Maximum atomic spin moment and gap between filled and empty levels of point defects in crystals that contain lithium

This memo covers 13 point defects in crystals that contain lithium. Their maximum atomic spin moment and gap between filled and empty levels come from LAK calculations run in VASP and are given in the table that follows. Structural relaxation was done separately, with r2SCAN, ahead of the calculations reported here.

\begin{tabular}{lrrrr}
\hline
crystal & crystal structure & defect & max. spin moment of an atom (μB) & gap between filled and empty levels (eV) \\
\hline
Li3BrCl2 & Immm & Te-doped, cell of 30 atoms & 0.44 & 1.588 \\
BaLiF3 & cubic perovskite & F interstitial, cell of 41 atoms & 0.45 & 1.538 \\
LiHS & Pmc2\_1 & Sb-doped, cell of 24 atoms & 0.32 & 0.991 \\
Li2SiO3 & Cmc2\_1 & Li-on-Si antisite, cell of 48 atoms & 1.02 & 0.924 \\
Li2S & antifluorite & Cd-doped, cell of 48 atoms & 0.25 & 0.825 \\
LiTaO3 & R3c & Al-doped, cell of 40 atoms & 0.52 & 0.806 \\
Li4Nb3Mn3Te2O16 & Cm & Mn-on-Li antisite (site 4 of 4), cell of 28 atoms & 4.50 & 0.406 \\
Li2PtH4 & I4/mmm & Li vacancy, cell of 27 atoms & 0.20 & 0.000 \\
Li3N & P6/mmm & O-doped, cell of 32 atoms & 0.06 & 0.000 \\
LiNbO2 & P6\_3/mmc & B-doped, cell of 32 atoms & 0.30 & 0.000 \\
Li2TaNbO6 & R3 & Hf-doped, cell of 40 atoms & 0.15 & 0.000 \\
Li3TaO4 & I-43m & Li vacancy, cell of 31 atoms & 0.14 & 0.000 \\
Li2TiO3 & C2/c & Li vacancy (site 2 of 2), cell of 35 atoms & 0.08 & 0.000 \\
\hline
\end{tabular}

In most rows, a larger maximum atomic spin moment is paired with a larger gap between filled and empty levels. Treat this as a tendency, not a rule. The Mn-on-Li antisite in Li4Nb3Mn3Te2O16 and Te-doped Li3BrCl2 go against this tendency. The maximum atomic spin moment of the Mn-on-Li antisite in Li4Nb3Mn3Te2O16 (4.50 μB) is larger than that of Te-doped Li3BrCl2 (0.44 μB), yet its gap between filled and empty levels (0.406 eV) is smaller than the gap between filled and empty levels of Te-doped Li3BrCl2 (1.588 eV). Al-doped LiTaO3 and Sb-doped LiHS are a further exception. The maximum atomic spin moment is larger for Al-doped LiTaO3 (0.52 μB) than for Sb-doped LiHS (0.32 μB), but the gap between filled and empty levels does not follow, since 0.806 eV for Al-doped LiTaO3 is smaller than 0.991 eV for Sb-doped LiHS.